Results: band gaps of crystals that contain scandium

This section reports the band gaps of 13 crystals that contain scandium. The values were calculated with Quantum ESPRESSO, using BLYP. The crystal structures used here had previously been relaxed with r2SCAN. No calculation is involved in the mean atomic mass, which is determined by the formula.

<table>
<tr><th>crystal</th><th>mean atomic mass (u)</th><th>band gap (eV)</th></tr>
<tr><td>LiScAuSn (F-43m)</td><td>91.89</td><td>0.0</td></tr>
<tr><td>Y3Sc3FeSb2 (Amm2)</td><td>77.88</td><td>0.0</td></tr>
<tr><td>ScNbPb2O6 (P4/mmm)</td><td>64.83</td><td>1.6</td></tr>
<tr><td>Ba2ScNbO6 (P4/mmm)</td><td>50.85</td><td>0.6</td></tr>
<tr><td>ScTaO4 (I4_1md)</td><td>48.32</td><td>3.3</td></tr>
<tr><td>Y2ScGaN4 (R-3m)</td><td>43.56</td><td>0.7</td></tr>
<tr><td>Ca2ScTaO6 (P4/mmm)</td><td>40.21</td><td>2.1</td></tr>
<tr><td>Sc5InN6 (C2/m)</td><td>35.30</td><td>0.5</td></tr>
<tr><td>ScNbO4 (Cmmm)</td><td>33.64</td><td>2.2</td></tr>
<tr><td>Sc2AlInO6 (R3)</td><td>32.77</td><td>4.1</td></tr>
<tr><td>Ca2ScNbO6 (P4/mmm)</td><td>31.40</td><td>1.5</td></tr>
<tr><td>Sc3GaO6 (R3)</td><td>30.06</td><td>4.3</td></tr>
<tr><td>ScAlN2 (R3m)</td><td>24.99</td><td>3.2</td></tr>
</table>

In general, the mean atomic mass is lower where the band gap is larger. This does not hold for ScTaO4 compared with Ca2ScNbO6. With a larger band gap, 3.3 eV versus 1.5 eV, ScTaO4 nonetheless has a higher mean atomic mass, 48.32 u versus 31.40 u. A further exception is found for ScNbPb2O6 and Sc5InN6: ScNbPb2O6 has the larger band gap (1.6 eV against 0.5 eV), yet its mean atomic mass is higher than that of Sc5InN6 (64.83 u against 35.30 u). The 8 crystals that contain oxygen have a mean band gap of 2.5 eV, against 0.9 eV for the rest.